**Crystals of space group R-3m compared by mean nearest-neighbour distance and elastic constant C12**

All values in the table are calculated. They cover the mean nearest-neighbour distance and elastic constant C12 of 8 crystals of space group R-3m and come from PET-OMat-S runs in UPET.

```
crystal     mean nearest-neighbour distance (Å)  C12 (GPa)
Zn2Ni3O5                                 2.1296        132
MgPtO2                                   2.1912        166
Hf7CN6                                   2.2670        147
Co4PdPt                                  2.2858        145
Co3Ag3Sn2                                2.5897         91
LuMnIn2Ni4                               2.5980         93
LaPt2Si                                  2.6812        109
NaHgBr2                                  3.0728         14
```

NaHgBr2 has the largest mean nearest-neighbour distance in the table (3.0728 Å), and Zn2Ni3O5 the smallest mean nearest-neighbour distance (2.1296 Å). On the whole, the mean nearest-neighbour distance is smaller where the elastic constant C12 is higher. The tendency does not hold for Hf7CN6 against Zn2Ni3O5: the elastic constant C12 is higher for Hf7CN6 (147 GPa against 132 GPa), whereas its mean nearest-neighbour distance is larger (2.2670 Å against 2.1296 Å). LaPt2Si and Co3Ag3Sn2 are a further exception: LaPt2Si has the higher elastic constant C12 (109 GPa against 91 GPa), yet its mean nearest-neighbour distance is larger (2.6812 Å against 2.5897 Å).